# Fermi velocities of crystals with the fluorite structure

We calculated the Fermi velocities of 7 crystals with the fluorite structure with LDA (VWN), using FLEUR MaX-R8.1. The results are listed below. Before the calculations, each structure was relaxed using PBEsol. Unlike the other columns, the mean atomic mass is fixed by the formula alone.

```
crystal  mean Fermi velocity (×10⁵ m/s)  mean atomic mass (u)
NiSi2                             6.783                  38.3
CoSi2                             7.546                  38.4
ZrS2                              3.471                  51.8
TbH2                              0.474                  53.6
NiGe2                             8.023                  68.0
ZrSe2                             3.363                  83.1
PtSn2                             8.832                 144.2
```

The Fermi velocity ranges from 0.474 ×10⁵ m/s for TbH2 to 8.832 ×10⁵ m/s for PtSn2. No clear trend links the Fermi velocity to the mean atomic mass across these crystals.